The table lists mean nearest-neighbour distance and density for 14 crystals of space group C2/m, calculated with r2SCAN in VASP 6.6.1. The mean atomic mass column comes from the formula alone.

| crystal | mean nearest-neighbour distance (Å) | mean atomic mass (u) | density (g/cm³) |
|---|---|---|---|
| Ca6Si2SO | 2.547 | 34.47 | 2.34 |
| V3WO8 | 1.932 | 38.72 | 6.20 |
| YSc2InN4 | 2.285 | 43.71 | 5.77 |
| NaSbS2 | 2.580 | 52.22 | 3.73 |
| TiTaNbN3 | 2.144 | 60.62 | 9.75 |
| Ni2Cu5 | 2.487 | 62.16 | 9.28 |
| Mg3Zn2Pb3S8 | 2.590 | 67.61 | 5.36 |
| Hf3Nb3C2N4 | 2.221 | 74.52 | 10.90 |
| ZrHf6N7 | 2.243 | 90.02 | 12.92 |
| Ge4Sn3Te7 | 3.012 | 109.99 | 6.30 |
| InAgSb2 | 2.984 | 116.55 | 7.61 |
| Sn5PbTe6 | 3.176 | 130.53 | 6.61 |
| Ta5NbRu6 | 2.703 | 133.67 | 14.01 |
| In2Pd3Bi2 | 2.786 | 138.12 | 10.38 |

The highest density belongs to Ta5NbRu6, at 14.01 g/cm³. The lowest density belongs to Ca6Si2SO, at 2.34 g/cm³. Where the density is higher, the mean atomic mass is mostly higher as well. The trend does not hold for TiTaNbN3 and Ge4Sn3Te7. TiTaNbN3 has the higher density, 9.75 g/cm³ against 6.30 g/cm³, but its mean atomic mass is lower, 60.62 u against 109.99 u. Although its atoms are heavier, Ge4Sn3Te7 is the less dense of the two. Its volume per atom, 28.988 Å³ against 10.330 Å³ for TiTaNbN3, accounts for this. Another exception: Hf3Nb3C2N4 exceeds Sn5PbTe6 in density (10.90 g/cm³ against 6.61 g/cm³), while its mean atomic mass of 74.52 u is lower than the 130.53 u of Sn5PbTe6. Despite heavier atoms, Sn5PbTe6 is less dense than Hf3Nb3C2N4. Each atom of Sn5PbTe6 takes up 32.804 Å³, each of Hf3Nb3C2N4 11.351 Å³, and this explains the difference. For V3WO8 the density is 6.20 g/cm³ and the mean atomic mass 38.72 u, for Ge4Sn3Te7 they are 6.30 g/cm³ and 109.99 u. Similar density, clearly different mean atomic mass. The 3 crystals that contain sulfur have a mean density of 3.81 g/cm³, the others one of 9.07 g/cm³.